A comparison of density of states near the Fermi level and net spin moment per atom among crystals of two elements

The density of states near the Fermi level and net spin moment per atom shown below for 7 crystals of two elements were calculated with LDA, with every run done in Quantum ESPRESSO 7.5.

| crystal | structure | DOS within 0.2 eV of the Fermi level (states/eV per atom) | net moment per atom (μB) |
|---|---|---|---|
| VC | WC type | 1.104 | 0.0 |
| Ni3Pt | Cu3Au type | 1.644 | 0.5 |
| CoAg | WC type | 1.282 | 0.8 |
| MnAs | NiAs type | 0.918 | 1.0 |
| MnPt3 | Cu3Au type | 0.864 | 1.0 |
| MnFe | CsCl type | 1.169 | 1.5 |
| Fe4As | Pm-3m | 1.237 | 1.9 |

Across the table, the net spin moment per atom does not follow the density of states near the Fermi level in any obvious way. Averaged over the 3 crystals that contain manganese, the density of states near the Fermi level is 0.984 states/eV per atom. For the remaining crystals the mean is 1.317 states/eV per atom.